Crystals of three elements: calculated elastic constant C13, elastic constant C33 and longitudinal speed of sound

Calculations were carried out with the unnamed code at the HSE12s level for 7 crystals of three elements. The elastic constant C13, elastic constant C33 and longitudinal speed of sound obtained are listed below.

| crystal | structure | C13 (GPa) | C33 (GPa) | longitudinal speed of sound (km/s) |
|---|---|---|---|---|
| ScAgS2 | P-42_1m | 56.67 | 120 | 5.1 |
| Ti2Pb2O5 | P4/mmm | 56.69 | 80 | 4.7 |
| Sr2Ti2O5 | P4/mmm | 81.10 | 173 | 7.0 |
| SrIrAs | P6_3/mmc | 39.76 | 104 | 4.1 |
| LaZnSi | P6_3/mmc | 41.14 | 121 | 5.3 |
| YAgS2 | P-42_1m | 48.45 | 101 | 4.8 |
| Al3NiAg2 | P4/mmm | 82.35 | 113 | 4.9 |

The extremes of the longitudinal speed of sound are given by Sr2Ti2O5 with 7.0 km/s at the upper end and by SrIrAs with 4.1 km/s at the lower end. The longitudinal speed of sound and the elastic constant C33 are found to rise together in most cases. A departure from this tendency is seen for Ti2Pb2O5 and SrIrAs. Although the longitudinal speed of sound of Ti2Pb2O5 (4.7 km/s) is higher than that of SrIrAs (4.1 km/s), its elastic constant C33 is lower, at 80 GPa against 104 GPa.